# Computed work function and density of states near the Fermi level of selected films that contain nitrogen

This table covers 9 films that contain nitrogen. For each of them it gives the work function and density of states near the Fermi level. The values come from PBE calculations run in SIESTA 5.4.2. The calculations used structures relaxed earlier with LDA.

```
crystal          crystal structure   film  work function (eV)  DOS within 0.2 eV of the Fermi level (states/eV per atom)
TiMoN2(11-20)                P-6m2  4.3 Å                 3.6                                                       0.85
ZrTiN2(10-10)                 R-3m  3.6 Å                 2.1                                                       0.66
HfNbN2(11-20)                P-3m1  6.0 Å                 3.5                                                       0.63
WN(11-20)                  WC type  7.1 Å                 4.2                                                       0.58
ZrHf3N4(100)                  Imm2  7.8 Å                 3.3                                                       0.56
ZrHfN2(11-20)                P-6m2  7.8 Å                 3.2                                                       0.53
HfTiTaN3(11-20)               P3m1  7.7 Å                 3.1                                                       0.50
WMoN2(11-20)                  P3m1  4.2 Å                 3.9                                                       0.46
Sc2VN3(10-10)                P-3m1  7.9 Å                 2.5                                                       0.42
```

The highest density of states near the Fermi level in the table belongs to TiMoN2(11-20), with 0.85 states/eV per atom. The lowest belongs to Sc2VN3(10-10), with 0.42 states/eV per atom. A crystal's work function gives no clear hint of its density of states near the Fermi level in this set. The mean density of states near the Fermi level is 0.67 states/eV per atom for the 3 crystals that contain titanium. For the rest it is 0.53 states/eV per atom.